Computed effective electron mass and volume per atom for crystals that contain lanthanum

Collected here are the effective electron mass and volume per atom of 11 crystals that contain lanthanum. None of the values is taken from experiment, since each was obtained in a PBE calculation with SIESTA 5.4.2.

| crystal | structure | electron mass (mₑ) | volume per atom (Å³) |
|---|---|---|---|
| LaLu5ScAlO12 | Cm | 0.4 | 13.57 |
| KLaZr2O6 | P4/mmm | 0.6 | 14.43 |
| La2ScGaO6 | Fm-3m | 0.7 | 12.75 |
| LaScO3 | P3m1 | 1.0 | 14.22 |
| La2YAlO6 | P3m1 | 0.6 | 14.16 |
| La2ScAlO6 | I4/m | 0.7 | 12.31 |
| LaLuAl2O6 | R32 | 1.7 | 10.74 |
| LaMg2TaO6 | C2/m | 0.6 | 13.87 |
| LaAlO3 | P3m1 | 0.4 | 13.58 |
| LaYH2O4 | Pm | 0.5 | 12.44 |
| LaYO3 | P3m1 | 1.0 | 15.33 |

Within the table, LaYO3 has the largest volume per atom, at 15.33 Å³, while LaLuAl2O6 has the smallest, at 10.74 Å³. No evident connection between the volume per atom and the effective electron mass can be read from the table. Measured volumes are usually slightly smaller than those from PBE, so the densities computed here are likely slightly too low. Whether every one of these crystals can be made is not something these calculations reveal, and some of them exist only on paper.